### Calculated volume per atom, band gap and density across crystals that contain antimony

For 7 crystals that contain antimony, we calculated volume per atom, band gap and density with BLYP as implemented in VASP, and the results are collected below. Unlike the other columns, the mean atomic mass needs no calculation, since the formula fixes it.

| crystal | structure | mean atomic mass (u) | volume per atom (Å³) | band gap (eV) | density (g/cm³) |
|---|---|---|---|---|---|
| Sr2Ti2Sb2OF2 | I4/mmm | 63 | 20.98 | 0.00 | 5.00 |
| AlB2Sb3 | P3m1 | 69 | 23.27 | 0.00 | 4.92 |
| Ga4SbAs3 | P-43m | 78 | 26.96 | 0.00 | 4.82 |
| Li9Bi2Sb | Immm | 50 | 19.30 | 0.64 | 4.32 |
| AlSb | zinc blende | 74 | 31.74 | 0.86 | 3.89 |
| AlSb | wurtzite | 74 | 31.74 | 0.85 | 3.89 |
| Al4SbAs3 | P-43m | 57 | 26.20 | 0.80 | 3.60 |

Taking the 4 crystals that contain aluminium on their own gives a mean band gap of 0.63 eV, against 0.21 eV for the others. On the whole, a crystal with a higher density usually has a smaller band gap. Look at AlSb (zinc blende) and Al4SbAs3 to see that the rule is not strict: AlSb (zinc blende) has a higher density (3.89 g/cm³ against 3.60 g/cm³), but a larger band gap (0.86 eV against 0.80 eV). The volumes here come from BLYP, which usually makes them slightly larger than measured and the densities slightly too low.